Films with (010) faces and their computed density of states near the Fermi level, mean nearest-neighbour distance and work function

The density of states near the Fermi level, mean nearest-neighbour distance and work function shown in the table for 14 films with (010) faces are not measured but computed, using PBEsol as implemented in GPAW 26.7.0.

| crystal | crystal structure | film | DOS within 0.2 eV of the Fermi level (states/eV per atom) | mean nearest-neighbour distance (Å) | work function (eV) |
|---|---|---|---|---|---|
| TiNiGe2(010) | Pmn2_1 | 11.5 Å | 0.542 | 2.46 | 4.049 |
| CoCuSi2(010) | Pmc2_1 | 16.9 Å | 0.408 | 2.29 | 4.098 |
| ZrTa2W3Si3(010) | – | 9 Å, Zr at the surface | 0.880 | 2.54 | 3.493 |
| Al2CoPt(010) | Pmc2_1 | 20.6 Å | 0.686 | 2.43 | 4.879 |
| Ca2In(010) | Pnma | 10.6 Å | 0.924 | 3.28 | 3.142 |
| W3Si5Ge(010) | Fmm2 | 6.8 Å | 0.693 | 2.52 | 4.421 |
| Na3N2O4(010) | – | 8 Å, N at the surface | 1.031 | 1.61 | 4.105 |
| Al5CoNi(010) | Cm | 5.6 Å | 0.621 | 2.37 | 4.411 |
| Ga(010) | Cmce | 11.5 Å | 0.566 | 2.60 | 4.544 |
| TiNbGe2(010) | Cmmm | 4.7 Å | 0.700 | 2.61 | 3.845 |
| FeTe2(010) | Pnnm | 6.2 Å | 1.255 | 2.51 | 4.782 |
| Ta3Nb2V(010) | – | 14 Å, V at the surface | 1.503 | 2.71 | 4.553 |
| TaW3Si8(010) | Cmmm | 11.8 Å | 0.436 | 2.55 | 4.455 |
| CdCuGe(010) | Ima2 | 12.7 Å | 0.422 | 2.61 | 4.378 |

For this set of crystals, the work function and the mean nearest-neighbour distance vary largely independently of one another.